**Results for sheets that contain tellurium: band gap and effective hole mass**

This table collects 6 sheets that contain tellurium. Their band gap and effective hole mass were calculated with SIESTA at the LDA level. The structures used here were relaxed beforehand with PBE+D3(BJ).

```
crystal                form  band gap (eV)  hole mass (mₑ)
Sc2BiSbTe2Se4  single layer           1.36           0.394
In4TeSeS2      single layer           1.33           0.258
Sb4Te3S3       single layer           0.84           0.372
Sb2Te2Se       single layer           0.67           0.595
InTe               3 layers           0.57           0.892
Bi2Te3             3 layers           0.46           1.106
```

At the upper end of the effective hole mass range is Bi2Te3, with 1.106 mₑ. At the lower end is In4TeSeS2, with 0.258 mₑ. Crystals with a larger effective hole mass tend to have a smaller band gap, though not in every case. An example that goes the other way: the effective hole mass of Sc2BiSbTe2Se4 (0.394 mₑ) is larger than that of In4TeSeS2 (0.258 mₑ), and still Sc2BiSbTe2Se4 has a larger band gap, 1.36 eV compared with 1.33 eV. Averaged over the 3 crystals that contain selenium, the effective hole mass is 0.416 mₑ. For the remaining crystals it is 0.790 mₑ.